### Calculated maximum zone-centre phonon frequency without LO shift and elastic constant C33 of crystals of space group P3m1

Calculated values (PET-MAD-S 1.6, UPET) of the maximum zone-centre phonon frequency without LO shift and elastic constant C33 for 13 crystals of space group P3m1 follow.

| crystal | max. phonon at Γ, no LO shift (cm⁻¹) | C33 (GPa) |
|---|---|---|
| Hf2NbC2N | 647 | 418 |
| TaWSiC | 636 | 417 |
| Al5In2BN8 | 1156 | 388 |
| B4Sb2AsP | 756 | 337 |
| ZrTa2SiC4 | 800 | 289 |
| In2PN | 501 | 176 |
| SiGeSn2 | 336 | 114 |
| AlBAsN | 1131 | 100 |
| Cu2ICl | 237 | 83 |
| Hg4SeS3 | 270 | 82 |
| Zn3Cd3Te4Se2 | 220 | 82 |
| Cd2HgTeS2 | 279 | 79 |
| Ca2AsCl | 244 | 65 |

The highest maximum zone-centre phonon frequency without LO shift in the table belongs to Al5In2BN8 (1156 cm⁻¹), the lowest to Zn3Cd3Te4Se2 (220 cm⁻¹). Where the elastic constant C33 is higher, the maximum zone-centre phonon frequency without LO shift is mostly higher too. Compare TaWSiC with AlBAsN: elastic constant C33 417 GPa against 100 GPa, maximum zone-centre phonon frequency without LO shift 636 cm⁻¹ against 1131 cm⁻¹. The elastic constant C33 of TaWSiC is higher, yet its maximum zone-centre phonon frequency without LO shift is lower. One more exception: for Cu2ICl the elastic constant C33 is higher than for Cd2HgTeS2, 83 GPa compared with 79 GPa, but the maximum zone-centre phonon frequency without LO shift is lower, 237 cm⁻¹ compared with 279 cm⁻¹. For the 3 crystals that contain boron, the mean maximum zone-centre phonon frequency without LO shift is 1014 cm⁻¹, against 417 cm⁻¹ for the others.